## A table of longitudinal speed of sound and bulk modulus for crystals of space group Imm2

In this section we turn to 13 crystals of space group Imm2, whose longitudinal speed of sound and bulk modulus were calculated with PET-MAD-S 1.6 using UPET 0.3.1 and are set out in the table below.

```
crystal,longitudinal speed of sound (km/s),bulk modulus (GPa)
InAu2Sb3,3.005,61
Zn3CdHgSe5,3.779,55
Zn3Te2Se,3.907,50
TiAg3,3.969,101
Be3CdHgSe5,4.321,63
In3AsP2,4.439,62
Al2GaSb2As,4.630,55
Ga5SbAs2P2,4.939,65
Al2CuAg,4.955,98
Sc8Te3Se5,4.980,78
AlGaTlP3,5.098,73
YSc2In2N5,7.280,185
Si4GeC5,10.593,201
```

The longitudinal speeds of sound range from 3.005 km/s for InAu2Sb3 up to 10.593 km/s for Si4GeC5. A tendency can be seen between the two properties, in that a higher longitudinal speed of sound usually comes with a higher bulk modulus.

The tendency does not hold everywhere. Compared with TiAg3, Ga5SbAs2P2 has the higher longitudinal speed of sound (4.939 km/s against 3.969 km/s) but a bulk modulus that is lower, 65 GPa against 101 GPa. Zn3Te2Se and InAu2Sb3 form another such case. The longitudinal speed of sound of Zn3Te2Se (3.907 km/s) is higher than that of InAu2Sb3 (3.005 km/s), and still the bulk modulus of Zn3Te2Se is lower, at 50 GPa compared with 61 GPa.